**Calculated volume per atom, density and maximum zone-centre phonon frequency without LO shift of crystals of two elements**

We compute the volume per atom, density and maximum zone-centre phonon frequency without LO shift of 13 crystals of two elements with rev-vdW-DF2, using CP2K, and collect the results in the table below. The mean atomic mass column reflects the composition only and is not a result of the calculations.

```
crystal             volume per atom (Å³)  mean atomic mass (u)  density (g/cm³)  max. phonon at Γ, no LO shift (cm⁻¹)
Ta3Nb (Fm-3m)                       18.0                 158.9             14.7                                187.19
TaRh3 (Cu3Au type)                  14.6                 122.4             13.9                                227.77
HfC (zinc blende)                   15.6                  95.3             10.2                                554.06
ScPd3 (Cu3Au type)                  15.8                  91.1              9.6                                212.73
NbAs (I4_1md)                       17.9                  83.9              7.8                                261.59
Bi2Se3 (R-3m)                       29.7                 131.0              7.3                                175.01
WO3 (ReO3 type)                     13.7                  58.0              7.0                                582.21
YSn3 (Cu3Au type)                   26.9                 111.3              6.9                                140.02
GaC (P6_3/mmc)                      12.8                  40.9              5.3                                582.54
TiGe (zinc blende)                  24.9                  60.2              4.0                                247.08
TiS2 (CdI2 type)                    18.8                  37.3              3.3                                365.11
SiC (zinc blende)                   10.4                  20.0              3.2                                777.38
CO2 (Pnma)                          14.7                  14.7              1.7                               2330.71
```

Bi2Se3 has the largest volume per atom in the table (29.7 Å³), and SiC has the smallest volume per atom (10.4 Å³). A larger volume per atom mostly goes with a lower maximum zone-centre phonon frequency without LO shift in this set.

Compared with TaRh3, TiS2 has a larger volume per atom (18.8 Å³ against 14.6 Å³), yet a higher maximum zone-centre phonon frequency without LO shift (365.11 cm⁻¹ against 227.77 cm⁻¹), contrary to the trend. The maximum zone-centre phonon frequency without LO shift separates TaRh3 (227.77 cm⁻¹) from CO2 (2330.71 cm⁻¹), even though their volume per atom nearly matches (14.6 Å³ and 14.7 Å³).